Below, the table shows the mean nearest-neighbour distance and work function of 11 films with (11-20) faces, as we calculate them with r2SCAN in the unnamed code.

\begin{tabular}{lrrrr}
\hline
crystal & crystal structure & film & mean nearest-neighbour distance (Å) & work function (eV) \\
\hline
WN(11-20) & WC type & 5.7 Å & 2.1000 & 4.533 \\
CuAu(11-20) & WC type & 4.3 Å & 2.5392 & 5.033 \\
AlCu(11-20) & WC type & 11.0 Å & 2.4914 & 4.102 \\
WO3(11-20) & P6/mmm & 5.0 Å & 1.8069 & 5.904 \\
ZnCu(11-20) & R-3m & 6.6 Å & 2.5057 & 4.281 \\
Au2PtIr(11-20) & P-6m2 & 4.1 Å & 2.6065 & 4.984 \\
ZrHfC2(11-20) & P-6m2 & 5.0 Å & 2.1838 & 3.422 \\
MoSi2(11-20) & P6\_222 & 8.4 Å & 2.5162 & 4.354 \\
MoC(11-20) & WC type & 7.3 Å & 2.1118 & 4.238 \\
MoN(11-20) & P6\_3/mmc & 5.6 Å & 2.0736 & 4.189 \\
VGe2(11-20) & P6\_222 & 8.7 Å & 2.5274 & 4.347 \\
\hline
\end{tabular}

The mean nearest-neighbour distance does not follow the work function in any clear way here. The work function ranges from 3.422 eV for ZrHfC2(11-20) up to 5.904 eV for WO3(11-20).